Crystals of space group P-4m2: band gap and mean nearest-neighbour distance

Values of band gap and mean nearest-neighbour distance were computed with rSCAN in VASP 6.6.1 for 11 crystals of space group P-4m2. They are listed below. The mean atomic mass given in the table is obtained from the formula, not from the calculations.

```
crystal     band gap (eV)  mean atomic mass (u)  mean nearest-neighbour distance (Å)
Zr3HfO8               4.7                  48.3                               2.0687
ZrTiO4                2.8                  33.8                               1.9849
Be2TeSe               2.2                  56.1                               2.3135
SiC3                  1.7                  16.0                               1.6902
GaInP2                1.3                  61.6                               2.4244
Ta2Fe2BiSb            1.1                 134.1                               2.5808
GaAlSb2               0.7                  85.1                               2.6659
In2AsP                0.5                  83.9                               2.5864
SiGe2Sn               0.3                  73.0                               2.4899
Li2NbSe2              0.0                  52.9                               2.5495
Ge3Sn                 0.0                  84.1                               2.5347
```

The band gap and the mean nearest-neighbour distance tend to change in opposite directions: crystals with a larger band gap mostly have a smaller mean nearest-neighbour distance. GaAlSb2 has a larger band gap than Ge3Sn (0.7 eV against 0.0 eV), but its mean nearest-neighbour distance is larger (2.6659 Å against 2.5347 Å). The same kind of exception occurs for Ta2Fe2BiSb and SiGe2Sn. Although Ta2Fe2BiSb has the larger band gap of the two (1.1 eV against 0.3 eV), its mean nearest-neighbour distance is larger: 2.5808 Å against 2.4899 Å.